Table of electron affinity, ionisation energy and band gap: films that contain magnesium

The table below gives the electron affinity, ionisation energy and band gap of 14 films that contain magnesium. All values were calculated with HSE06@PBE in GPAW 26.7.0. All structures come from a preceding relaxation carried out with PBEsol.

| crystal | crystal structure | film | electron affinity (eV) | ionisation energy (eV) | band gap (eV) |
|---|---|---|---|---|---|
| CaMgS2(11-20) | R-3m | 7.7 Å | 2.158 | 5.47 | 3.309 |
| MgSiN2(110) | I-42d | 14.7 Å | 2.183 | 6.24 | 4.061 |
| Na2MgCl4(100) | Pbam | 13.7 Å | 2.534 | 7.79 | 5.252 |
| MgSiO3(100) | C2/m | 18.5 Å | 2.672 | 9.10 | 6.425 |
| MgPbO2(100) | P4/nmm | 8.0 Å | 2.867 | 5.67 | 2.807 |
| NaMgAs(100) | P4/nmm | 10.9 Å | 3.219 | 4.62 | 1.399 |
| MgSe(110) | zinc blende | 12.6 Å | 3.258 | 6.93 | 3.668 |
| Mg2ZnS3(11-20) | P-3m1 | 7.3 Å | 3.335 | 6.00 | 2.663 |
| MgZn2CdS4(11-20) | P3m1 | 7.8 Å | 3.357 | 6.87 | 3.517 |
| MgZn2HgS4(11-20) | P3m1 | 5.9 Å | 3.562 | 6.79 | 3.231 |
| MgCd2Te3(010) | Imm2 | 13.7 Å | 3.602 | 5.95 | 2.349 |
| MgZn3O4(010) | Cm | 6.5 Å | 3.831 | 7.39 | 3.562 |
| MgGeO3(11-20) | R-3 | 9.9 Å | 3.928 | 8.29 | 4.364 |
| MgZn2O3(010) | Imm2 | 9.7 Å | 4.171 | 7.66 | 3.493 |

There is a tendency for the ionisation energy to be higher when the band gap is larger. Compare MgSiN2(110) with MgZn2O3(010). The band gap of MgSiN2(110) is larger (4.061 eV against 3.493 eV), while its ionisation energy is lower (6.24 eV against 7.66 eV), contrary to the tendency. The largest band gap in the table belongs to MgSiO3(100), at 6.425 eV. The smallest belongs to NaMgAs(100), at 1.399 eV.